**Band gap and electron affinity of films with (001) faces**

The data set covers 7 films with (001) faces. For each of them the table gives the band gap and electron affinity, calculated with r2SCAN+D3(BJ) in VASP 6.6.1. Before these calculations, the crystal structures were relaxed with r2SCAN.

```
crystal	crystal structure	film	band gap (eV)	electron affinity (eV)
GeO2(001)	P4_12_12	5.4 Å	2.8	5.6
MgF2(001)	rutile	7.5 Å	6.9	1.3
Sb2O3(001)	Pccn	10.8 Å	2.1	3.3
CdO(001)	rock salt	9.4 Å	0.3	4.7
PbF2(001)	P4_12_12	8.0 Å	5.0	1.8
CaSO4(001)	Cmcm	3.5 Å	5.6	1.5
SiGeO4(001)	P-42_1m	11.2 Å	1.7	5.0
```

On the whole, a larger electron affinity goes with a smaller band gap in this table. Compare GeO2(001) with CdO(001). With 5.6 eV against 4.7 eV, GeO2(001) has a larger electron affinity, yet its band gap of 2.8 eV is larger than the 0.3 eV of CdO(001). In this table MgF2(001) reaches the largest band gap, 6.9 eV, while CdO(001) has the smallest band gap, 0.3 eV.